# Calculated density and volume per atom for crystals of space group Pmmm

We calculate the density and volume per atom of 11 crystals of space group Pmmm with PBE, running VASP, and collect the results in this table. The formula alone fixes the mean atomic mass, so this column is not a calculated result.

| crystal | density (g/cm³) | mean atomic mass (u) | volume per atom (Å³) |
|---|---|---|---|
| SrHgN | 4.53 | 100.74 | 36.94 |
| Ti2RuGe5 | 4.17 | 69.99 | 27.88 |
| In2SiS | 5.13 | 72.45 | 23.47 |
| Si3Se2 | 3.65 | 48.44 | 22.04 |
| ZrH | 4.53 | 46.12 | 16.89 |
| MgCd2SO2 | 5.25 | 52.20 | 16.52 |
| KFeO2 | 3.22 | 31.74 | 16.37 |
| Ru | 10.88 | 101.07 | 15.43 |
| Si2B3 | 1.92 | 17.72 | 15.31 |
| Na4HF3 | 2.35 | 18.75 | 13.22 |
| SiB | 2.70 | 19.45 | 11.98 |

The table's largest volume per atom belongs to SrHgN (36.94 Å³), its smallest to SiB (11.98 Å³). In most cases, a crystal whose mean atomic mass is higher also has a larger volume per atom. Compare Ru with Si3Se2: Ru has a higher mean atomic mass (101.07 u against 48.44 u), and still its volume per atom is smaller (15.43 Å³ against 22.04 Å³). The mean atomic mass hardly separates SrHgN (100.74 u) from Ru (101.07 u), yet their volumes per atom differ clearly, at 36.94 Å³ and 15.43 Å³.